A survey of gap between filled and empty levels and maximum atomic spin moment in point defects in crystals that contain nitrogen

The table below lists the calculated gap between filled and empty levels and maximum atomic spin moment of 9 point defects in crystals that contain nitrogen. All values were obtained with HISS in the unnamed plane-wave code. All structures entered the calculations already relaxed, the relaxation having been done with r2SCAN.

| crystal | crystal structure | defect | gap between filled and empty levels (eV) | max. spin moment of an atom (μB) |
|---|---|---|---|---|
| MgSiN2 | Pna2_1 | V-doped, cell of 32 atoms | 3.996 | 0.84 |
| SiGe3Sn2N8 | R3m | Ge vacancy, cell of 27 atoms | 0.677 | 0.66 |
| AlN | wurtzite | close pair of Na dopants, cell of 48 atoms | 0.806 | 0.66 |
| Si3N4 | P31c | Zn-doped, cell of 28 atoms | 1.270 | 0.59 |
| CdSiN2 | Pna2_1 | C-doped, cell of 32 atoms | 1.836 | 0.42 |
| Mg3BN3 | P4/mmm | Mg vacancy (4-fold site), cell of 55 atoms | 0.000 | 0.39 |
| Ba3ZnN2O | P4/mmm | Ge-doped, cell of 28 atoms | 0.000 | 0.21 |
| CN | Pnnm | As-doped, cell of 32 atoms | 2.306 | 0.18 |
| MgCN2 | R-3m | far pair of Ge dopants, cell of 64 atoms | 1.423 | 0.10 |

In this table, the gap between filled and empty levels and the maximum atomic spin moment show no clear relation to each other.